### A look at band gap and mean nearest-neighbour distance in crystals of two elements

The following table brings together 8 crystals of two elements, with band gap and mean nearest-neighbour distance for each, as calculated with N12 in the program VASP 6.6.1.

| crystal | structure | band gap (eV) | mean nearest-neighbour distance (Å) |
|---|---|---|---|
| InN | zinc blende | 0.0 | 2.1552 |
| PdRu | WC type | 0.0 | 2.7035 |
| Nb2Mo3 | I4/mmm | 0.0 | 2.7338 |
| Au3Pd | I4/mmm | 0.0 | 2.8524 |
| Ga3Ru | P4_2/mnm | 0.3 | 2.4378 |
| ZnTe | wurtzite | 1.3 | 2.6354 |
| ZrO2 | rutile | 3.7 | 2.0891 |
| AlN | R3m | 3.8 | 1.8703 |

Broadly speaking, a larger mean nearest-neighbour distance goes hand in hand with a smaller band gap in this table. The comparison between ZnTe and InN breaks the pattern. The mean nearest-neighbour distance is 2.6354 Å for ZnTe and 2.1552 Å for InN, but the band gap of ZnTe, 1.3 eV, is larger than the 0.0 eV found for InN.